### Crystals that contain sulfur, with calculated band gap, net spin moment per atom, mean nearest-neighbour distance and formation energy

This entry recorded the band gap, net spin moment per atom, mean nearest-neighbour distance and formation energy of 7 crystals that contain sulfur. All values were calculated at the rev-vdW-DF2 level with VASP.

```
crystal,band gap (eV),net moment per atom (μB),mean nearest-neighbour distance (Å),formation energy (eV/atom)
Re2S4Cl5 (P1),0.549,0.1,2.190,-0.50
NiPS3 (C2/m),0.367,0.0,2.124,-0.35
Ni2P2Se3S3 (R3),0.310,0.0,2.200,-0.23
CrGaS2Cl2 (Pmm2),0.228,0.5,2.389,-0.94
MnTeS (P-6m2),0.000,0.4,2.456,-0.28
ZrNbVS6 (P3m1),0.000,0.1,2.472,-1.25
VPtSe2S2 (P-3m1),0.000,0.2,2.463,-0.60
```

Crystals with a larger band gap tended to have a smaller mean nearest-neighbour distance. Compared with NiPS3, Re2S4Cl5 had a larger band gap, 0.549 eV against 0.367 eV, but a larger mean nearest-neighbour distance, 2.190 Å against 2.124 Å, contrary to the tendency.